This screening covers 7 crystals of space group Pnma. For each crystal, the lattice parameter b, mean nearest-neighbour distance, formation energy and band gap were computed at the PBE+D3(BJ) level using the unnamed code.

```
crystal   b (Å)  mean nearest-neighbour distance (Å)  formation energy (eV/atom)  band gap (eV)
ScSbSe3  3.9430                                2.683                       -0.96          0.974
GaSbSe3  3.9535                                2.468                       -0.37          0.771
SbAsSe3  3.8447                                2.570                       -0.18          0.412
ReTe2    3.8631                                2.680                        0.04          0.000
TaTe2    3.4966                                2.793                       -0.34          0.000
Sb2S3    3.8459                                2.544                       -0.40          1.218
Sb2Se3   3.9894                                2.687                       -0.27          0.810
```

Band gap and formation energy tend to move in opposite directions. Where the band gap is larger, the formation energy is usually lower. Compare SbAsSe3 with TaTe2. The band gap is 0.412 eV for SbAsSe3 and 0.000 eV for TaTe2. The formation energy, however, is -0.18 eV/atom for SbAsSe3 and -0.34 eV/atom for TaTe2, so that of SbAsSe3 is higher. PBE+D3(BJ) usually underestimates band gaps compared with measurement.